This entry holds the minimum direct gaps of 9 crystals that contain oxygen, as calculated with optB88-vdW in VASP. All structures had first been relaxed using PBEsol. The mean atomic masses were worked out from the formulas alone.

```
crystal              mean atomic mass (u)  minimum direct gap (eV)
NaBiTeO (P4/nmm)                       94                     0.68
K2Na2I2O (I4/mmm)                      56                     1.46
Ba3ZrTi2O9 (P4/mmm)                    50                     1.94
BaCaTi2O6 (P4/mmm)                     37                     2.10
Ba3ZrTi2O9 (Cmmm)                      50                     2.20
Ti4Pb2O9F2 (C2/m)                      46                     2.63
ZrCdO3 (R3c)                           50                     2.70
Si3GeO8 (Immm)                         24                     3.97
SiO2 (C2/c)                            20                     5.93
```

In most pairs of crystals, the one with the higher mean atomic mass has the smaller minimum direct gap. Compare ZrCdO3 and BaCaTi2O6: mean atomic mass 50 u and 37 u, minimum direct gap 2.70 eV and 2.10 eV. Here the crystal with the higher mean atomic mass has the larger minimum direct gap, against the trend. Of all entries, SiO2 shows the largest minimum direct gap (5.93 eV) and NaBiTeO the smallest (0.68 eV).